## Table of Debye temperature, effective hole mass, bulk modulus and elastic constant C11 for crystals that contain aluminium

We calculated the Debye temperature, effective hole mass, bulk modulus and elastic constant C11 of 6 crystals that contain aluminium with PBEsol, using the unnamed plane-wave code, and list them in the following table.

| crystal | elastic Debye temperature (K) | hole mass (mₑ) | bulk modulus (GPa) | C11 (GPa) |
|---|---|---|---|---|
| Sc2AlInN4 (R-3m) | 709 | 0.63 | 213 | 409 |
| Al3InO6 (R3) | 746 | 2.11 | 214 | 406 |
| AlGa5N6 (P3m1) | 648 | 0.53 | 191 | 350 |
| AlGa4As5 (R3m) | 341 | 0.09 | 70 | 134 |
| Al2CuAsSe2 (I-4m2) | 318 | 0.31 | 73 | 126 |
| Al4GaAs5 (I-4) | 369 | 0.21 | 72 | 117 |

The Debye temperature is usually higher where the effective hole mass is larger. Exceptions exist. One is Al2CuAsSe2, whose effective hole mass of 0.31 mₑ is larger than the 0.09 mₑ of AlGa4As5, while its Debye temperature of 318 K is lower than the 341 K of AlGa4As5.